For each of 11 hydrogen-doped crystals that contain oxygen, we calculated the maximum gap near the Fermi level and substitution energy with r2SCAN, using VASP, and the results are collected in the table below.

```
crystal	crystal structure	defect	max. gap near the Fermi level (eV)	substitution energy (eV)
In2Si2O7	Fd-3m	H-doped, cell of 44 atoms	2.878	5.9
Li2O	antifluorite	H-doped, cell of 48 atoms	5.534	8.2
GeSn3O8	Immm	H-doped, cell of 24 atoms	1.983	4.8
SrSiO3	C2/c	H-doped, cell of 30 atoms	5.315	7.4
BeO	P4_2/mnm	H-doped, cell of 64 atoms	5.356	9.3
Ca2SnO4	Pbam	H-doped, cell of 56 atoms	3.530	5.7
GeO2	Pbcn	H-doped, cell of 24 atoms	2.686	5.0
MgZn2O3	P3m1	H-doped, cell of 24 atoms	1.999	6.1
La2O3	P-3m1	H-doped, cell of 45 atoms	4.180	6.0
ThO2	fluorite	H-doped, cell of 24 atoms	4.523	6.6
NaLiNb2O6	R3	H-doped, cell of 40 atoms	3.211	5.0
```

As a rule, though not without exceptions, the crystals whose maximum gap near the Fermi level is larger also have a higher substitution energy. One exception is worth pointing out: H-doped Ca2SnO4 has a larger maximum gap near the Fermi level than H-doped MgZn2O3 (3.530 eV against 1.999 eV), but its substitution energy is lower, 5.7 eV compared with 6.1 eV.

Each defect here is neutral, and its energy is counted for atoms exchanged with the pure elements.